Listed below are density of states near the Fermi level and work function for 10 films that contain molybdenum. None of the values is measured, since all come from PBE calculations in VASP 6.6.1. All calculations start from structures that had been relaxed with LDA.

```
crystal         crystal structure                     film  DOS within 0.2 eV of the Fermi level (states/eV per atom)  work function (eV)
Mo2N(10-11)                  R-3m                    7.3 Å                                                        0.6               3.922
Ta5W7Mo2(100)                   –  11 Å, Mo at the surface                                                        1.2               4.079
WMoSi4(110)                P4/mmm                    9.0 Å                                                        0.4               4.273
NbMoAs2(100)                 Imm2                    6.7 Å                                                        0.9               4.273
Al6CuIrMo(100)               I4mm                    8.0 Å                                                        0.5               4.348
TiMo(010)                    Cmme                    9.1 Å                                                        1.4               4.563
MoSiGe(100)                Pmn2_1                   10.1 Å                                                        0.2               4.571
MoP(10-10)              NiAs type                   11.0 Å                                                        0.5               4.738
Mo2P2O(0001)                 R-3m                    6.2 Å                                                        0.9               4.770
NiMo2B2(010)                 Immm                    6.7 Å                                                        0.5               5.062
```

The density of states near the Fermi level varies without a clear dependence on the work function.